The following 16 sheets that contain bismuth were calculated with PBE+D3(BJ). The program was VASP 6.6.1. The table shows their minimum direct gap, effective hole mass and effective electron mass.

| crystal | form | minimum direct gap (eV) | hole mass (mₑ) | electron mass (mₑ) |
|---|---|---|---|---|
| Ta2BiPS4O4 | single layer | 2.493 | 2.566 | 0.64 |
| BiTeCl | 2 layers | 1.110 | 1.587 | 0.18 |
| BiTeI | 3 layers | 0.990 | 0.934 | 0.43 |
| ScBiSb2Te6 | single layer | 1.169 | 0.921 | 0.26 |
| Bi2Sb2Te2Se3S | 2 layers | 0.646 | 0.763 | 0.11 |
| Bi2SeS2 | single layer | 1.416 | 0.694 | 0.14 |
| Bi3SbTe5Se | 3 layers | 0.322 | 0.646 | 0.11 |
| Bi2Se3 | 2 layers | 0.523 | 0.423 | 0.10 |
| Bi2Sb2Te4SeS | single layer | 1.023 | 0.423 | 0.11 |
| BiSb3Te6 | 3 layers | 0.305 | 0.327 | 0.09 |
| Bi2Sb4Te9 | 2 layers | 0.473 | 0.288 | 0.09 |
| BiSb3Te2Se4 | 2 layers | 0.514 | 0.276 | 0.10 |
| Bi4Sb2Te6Se3 | 2 layers | 0.498 | 0.252 | 0.09 |
| InBiTe2Se | single layer | 0.816 | 0.245 | 0.26 |
| BiSb5Te6Se3 | single layer | 0.944 | 0.228 | 0.10 |
| Bi2S2O | single layer | 0.958 | 0.106 | 0.14 |

- The minimum direct gap reaches its maximum for Ta2BiPS4O4 and its minimum for BiSb3Te6. The two values are 2.493 eV and 0.305 eV.
- On the whole, the effective electron mass is larger where the minimum direct gap is larger. This is a tendency, not a law.
- Compare Bi2SeS2 and BiTeI. The minimum direct gap of Bi2SeS2 is larger, at 1.416 eV against 0.990 eV. Yet its effective electron mass is smaller: 0.14 mₑ against 0.43 mₑ.
- The same holds for Bi2Sb2Te4SeS and InBiTe2Se. The minimum direct gap of Bi2Sb2Te4SeS is 1.023 eV, and that of InBiTe2Se is 0.816 eV. Thus Bi2Sb2Te4SeS has the larger minimum direct gap. Its effective electron mass of 0.11 mₑ is nevertheless smaller than the 0.26 mₑ of InBiTe2Se.
- The 12 crystals that contain tellurium have a mean minimum direct gap of 0.734 eV. For the others, the mean is 1.347 eV.